The table lists the band gap and ionisation energy of 6 films that contain boron, calculated with PBE0@PBE in GPAW. The crystal structures had been relaxed beforehand with r2SCAN.

| crystal | crystal structure | film | band gap (eV) | ionisation energy (eV) |
|---|---|---|---|---|
| B3Sb2As(100) | Imm2 | 7.2 Å | 1.742 | 5.6 |
| GaB2As3(100) | Imm2 | 7.2 Å | 1.877 | 5.8 |
| Al2BAsP2(100) | Imm2 | 7.3 Å | 2.413 | 6.4 |
| BN(110) | zinc blende | 3.8 Å | 2.635 | 7.5 |
| Al2InBP4(11-20) | P3m1 | 3.8 Å | 2.668 | 5.9 |
| BPS4(100) | I-4 | 7.9 Å | 3.677 | 6.5 |

The highest ionisation energy in the table belongs to BN(110), the lowest ionisation energy to B3Sb2As(100). Crystals with a higher ionisation energy tend to have a larger band gap as well, though not without exception. Al2BAsP2(100) and Al2InBP4(11-20) go against this tendency: Al2BAsP2(100) has the higher ionisation energy of the two (6.4 eV against 5.9 eV), yet its band gap, 2.413 eV, is smaller than that of Al2InBP4(11-20), 2.668 eV.